### Computed basal-plane thermal expansion coefficient at 300 K and elastic constant C12 for a set of crystals of three elements

For 9 crystals of three elements, the basal-plane thermal expansion coefficient at 300 K and elastic constant C12 were calculated with PBEsol using VASP, and the results are collected in the table below.

| crystal | basal-plane thermal expansion coefficient at 300 K (×10⁻⁶/K) | C12 (GPa) |
|---|---|---|
| KZnSb (P6_3/mmc) | 8.64 | 28 |
| BaMg2P2 (P-3m1) | 10.66 | 31 |
| Ga2BSb3 (P3m1) | 7.11 | 36 |
| Al2BAs3 (P3m1) | 5.78 | 46 |
| AlInP2 (P3m1) | 3.34 | 54 |
| InAlN2 (R3m) | 4.39 | 103 |
| ZrHfO4 (I4_1/a) | 8.96 | 132 |
| InB2N3 (P3m1) | 10.60 | 168 |
| ScInO3 (P6_3/mmc) | 4.67 | 172 |

No clear trend links the elastic constant C12 to the basal-plane thermal expansion coefficient at 300 K across this set. For the 4 entries that contain indium, the mean elastic constant C12 comes to 124 GPa. For all other entries it is 55 GPa. At 172 GPa, the elastic constant C12 of ScInO3 is the highest in the set. At the other end, KZnSb has an elastic constant C12 of 28 GPa.